Results for crystals of space group Fm-3m that contain chlorine: density, lattice parameter a and band gap

The table lists the density, lattice parameter a and band gap of 6 crystals of space group Fm-3m that contain chlorine, calculated with WC in GPAW.

```
crystal,density (g/cm³),a (Å),band gap (eV)
K2MoCl6,2.75,9.78,0.00
Rb2PdCl6,3.41,9.85,1.18
K2TiCl6,2.43,9.75,2.05
K2SnCl6,2.72,10.00,2.40
Cs2NaLaCl6,3.24,10.94,4.93
Cs2NaYCl6,3.23,10.67,5.05
```

Of the crystals in the table, Cs2NaLaCl6 has the largest lattice parameter a, 10.94 Å, and K2TiCl6 the smallest lattice parameter a, 9.75 Å. A larger band gap is, for the most part, accompanied by a larger lattice parameter a. Compare K2TiCl6 and K2MoCl6: the first has the larger band gap, 2.05 eV against 0.00 eV, but its lattice parameter a is smaller, 9.75 Å against 9.78 Å. The mean lattice parameter a is 9.84 Å for the 3 crystals that contain potassium and 10.49 Å for the others.